Crystals of four elements compared by mean nearest-neighbour distance and band gap

For this exercise we calculated the mean nearest-neighbour distance and band gap of 11 crystals of four elements with r2SCAN, using VASP, and collected the results in the table.

| crystal | structure | mean nearest-neighbour distance (Å) | band gap (eV) |
|---|---|---|---|
| Sc3Al3Ga2N8 | Pm | 1.93 | 3.3 |
| Cu2WSnO6 | R-3 | 1.97 | 0.8 |
| ZnFe4NiO8 | R3m | 1.96 | 0.6 |
| ZnBeSn2As4 | I-42m | 2.39 | 0.5 |
| InB5Sb5As | Cm | 2.26 | 0.0 |
| Zr8SiCN6 | C2/m | 2.31 | 0.0 |
| Ti2NiPd3Ge3 | Amm2 | 2.53 | 0.0 |
| Ga3InSbN3 | Cm | 2.02 | 0.0 |
| CsRb3Au7Sn2 | R3m | 2.95 | 0.0 |
| Ta2Nb3V2C7 | R3m | 2.18 | 0.0 |
| IrMoSiGe | Pmm2 | 2.60 | 0.0 |

In most cases, the crystal with the larger band gap has the smaller mean nearest-neighbour distance. Compare ZnBeSn2As4 with Ga3InSbN3. Although ZnBeSn2As4 has the larger band gap of the two (0.5 eV against 0.0 eV), its mean nearest-neighbour distance of 2.39 Å is larger than the 2.02 Å of Ga3InSbN3.